## Calculated density and volume per atom of crystals with the fluorite structure that contain selenium

For this exercise we take 7 crystals with the fluorite structure that contain selenium and tabulate their density and volume per atom. Every value was calculated with PBE, using VASP 6.6.1.

| crystal | density (g/cm³) | volume per atom (Å³) |
|---|---|---|
| SiSe2 | 4.8 | 21.53 |
| GeSe2 | 5.2 | 24.39 |
| WSe2 | 9.5 | 19.93 |
| PbSe2 | 6.7 | 30.17 |
| GaSe2 | 5.5 | 22.94 |
| YSe2 | 5.1 | 26.89 |
| SnSe2 | 5.6 | 27.26 |

Setting the density against the volume per atom, we find no consistent pattern in these crystals. Dividing the mean atomic mass, in u, by the volume per atom, in Å³, and multiplying by 1.6605 gives the density in g/cm³.